Calculated lattice parameter c and effective electron mass of crystals of space group I4_1/a

We report here the lattice parameter c and effective electron mass of 6 crystals of space group I4_1/a, as calculated at the LDA level in GPAW.

```
crystal	c (Å)	electron mass (mₑ)
CaMoS4	14.603	0.84
MoPbO4	11.697	0.88
SrMoO4	11.654	2.25
SbAsO4	11.283	0.62
CaMoO4	11.085	2.62
InAsO4	10.957	0.21
```

Of the crystals considered, CaMoS4 has the largest lattice parameter c, at 14.603 Å, whereas InAsO4, at 10.957 Å, has the smallest. The data show no consistent trend linking the lattice parameter c to the effective electron mass.